Crystals of space group Fm-3m: maximum zone-centre phonon frequency without LO shift, mean nearest-neighbour distance and effective electron mass

Here are 8 crystals of space group Fm-3m. We calculated their maximum zone-centre phonon frequency without LO shift, mean nearest-neighbour distance and effective electron mass with r2SCAN, using the unnamed code. One column doesn't come from the calculations: the mean atomic mass. You get that from the formula.

| crystal | max. phonon at Γ, no LO shift (cm⁻¹) | mean atomic mass (u) | mean nearest-neighbour distance (Å) | electron mass (mₑ) |
|---|---|---|---|---|
| SrSn2PbO6 | 821.34 | 62.82 | 2.2024 | 0.248 |
| Sr2HfSnO6 | 851.87 | 56.84 | 2.2081 | 0.359 |
| Sr2ZrPbO6 | 808.58 | 56.97 | 2.2462 | 0.385 |
| Ba2ZrPbO6 | 750.06 | 66.91 | 2.2742 | 0.375 |
| Sr6TiO8 | 548.88 | 46.77 | 2.2863 | 0.591 |
| Cs2YAgF6 | 494.95 | 57.66 | 2.4135 | 0.535 |
| Cs2PtCl6 | 330.75 | 74.84 | 2.6339 | 0.918 |
| Cs2TeCl6 | 279.87 | 67.35 | 2.8205 | 0.672 |

The effective electron mass runs from 0.248 mₑ for SrSn2PbO6 up to 0.918 mₑ for Cs2PtCl6. Now compare the mean nearest-neighbour distance with the effective electron mass. A larger mean nearest-neighbour distance mostly comes with a larger effective electron mass. Here's an exception. The mean nearest-neighbour distance of Ba2ZrPbO6, 2.2742 Å, is larger than the 2.2462 Å of Sr2ZrPbO6. Even so, the effective electron mass of Ba2ZrPbO6 is smaller: 0.375 mₑ, where Sr2ZrPbO6 has 0.385 mₑ.

Keep this in mind: some of these crystals exist only on paper. Calculations of this kind do not show which ones can be made.